Using PBE as implemented in SIESTA, we computed the formation energies of 13 crystals that contain nitrogen, and the table shows them side by side. The mean atomic mass is not a calculated result. It follows directly from the chemical formula.

```
crystal    structure  formation energy (eV/atom)  mean atomic mass (u)
TiCrN2        P4/mmm                     -1.3180                  32.0
Nb5MoN6         Cmmm                     -1.0316                  53.7
MgMnZnN3          Cc                     -0.5195                  31.1
ZrHf5C2N4       Cmmm                     -1.6524                  88.6
Ta2MoN3          P-6                     -1.0058                  83.3
Hf4TiCN4         R3m                     -1.7404                  83.0
Hf3MoN2           Cc                     -1.1593                 109.9
Cd3SbN          Pmmm                      0.2638                  94.6
YSc3AlN5         R3m                     -1.8600                  32.1
Ta3NbV2N6        P-6                     -1.2883                  68.5
HfGe2N4          R3m                     -0.4758                  54.3
YSc2In2N5       Imm2                     -1.1534                  47.8
Hf2GeN4           Pm                     -1.0893                  69.4
```

No other crystal in the table reaches the formation energy of Cd3SbN, 0.2638 eV/atom, and none falls below that of YSc3AlN5, -1.8600 eV/atom. In this table, mean atomic mass and formation energy show no clear relation.